Point defects in crystals that contain selenium: outward shift of the neighbours, defect formation energy and gap between filled and empty levels

Calculated outward shift of the neighbours, defect formation energy and gap between filled and empty levels for 8 point defects in crystals that contain selenium. Method rev-vdW-DF2, program VASP 6.6.1.

| crystal | crystal structure | defect | mean outward shift of neighbours (Å) | defect formation energy (eV) | gap between filled and empty levels (eV) |
|---|---|---|---|---|---|
| WMoSeS3 | R3m | W-on-Se antisite, cell of 24 atoms | -0.09 | 5.59 | 0.00 |
| Mo2Se3S | P3m1 | Se-on-S antisite, cell of 24 atoms | 0.03 | 0.48 | 0.75 |
| MoTeSe | P6_3mc | Mo vacancy, cell of 23 atoms | -0.07 | 3.68 | 0.00 |
| Ge2SnTe2Se | P3m1 | Ge vacancy (next to 3 Se and 3 Te), cell of 23 atoms | -0.01 | 0.72 | 0.00 |
| WMoTe2Se2 | P3m1 | W-on-Mo antisite, cell of 24 atoms | 0.00 | 0.50 | 0.54 |
| GeSb2Se4 | R3m | Se vacancy (next to 6 Sb), cell of 27 atoms | -0.13 | 1.73 | 0.04 |
| W2Mo2TeSe7 | Pm | Mo-on-Se antisite (site 2 of 7), cell of 24 atoms | -0.05 | 4.78 | 0.04 |
| WMoTeSe3 | P3m1 | Te vacancy, cell of 23 atoms | -0.13 | 2.04 | 0.51 |

In most rows a larger gap between filled and empty levels goes with a lower defect formation energy. The Mo-on-Se antisite in W2Mo2TeSe7 vs the Ge vacancy in Ge2SnTe2Se: the gap between filled and empty levels of the Mo-on-Se antisite in W2Mo2TeSe7 is larger (0.04 eV vs 0.00 eV), its defect formation energy higher (4.78 eV vs 0.72 eV). Contrary to the trend. The defects are neutral. Their energies refer to atoms exchanged with the pure elements.